Formation energy and band gap of crystals that contain scandium

Using GPAW with r2SCAN, we computed the formation energy and band gap of 11 crystals that contain scandium, and the table reports the results.

| crystal | structure | formation energy (eV/atom) | band gap (eV) |
|---|---|---|---|
| Sc2Ti2O7 | Fd-3m | −3.477 | 2.813 |
| ScGe3H3O6 | R3m | −1.427 | 2.237 |
| Sc2AlIn2N5 | C2/m | −1.026 | 1.960 |
| YSc4InN6 | C2/m | −1.737 | 1.202 |
| ScB3N4 | Cm | −1.053 | 1.066 |
| YSc4AlN6 | Cm | −1.888 | 0.652 |
| Sc4GeSnTe8 | C222 | −0.974 | 0.447 |
| YSc2N3 | P4/mmm | −2.050 | 0.382 |
| ScRhSe | half-Heusler | −1.178 | 0.000 |
| Y3ScB8 | P6/mmm | −0.691 | 0.000 |
| Cs2ScTlCl6 | P4/mmm | −2.020 | 0.000 |

No systematic connection between the band gap and the formation energy is apparent in these results.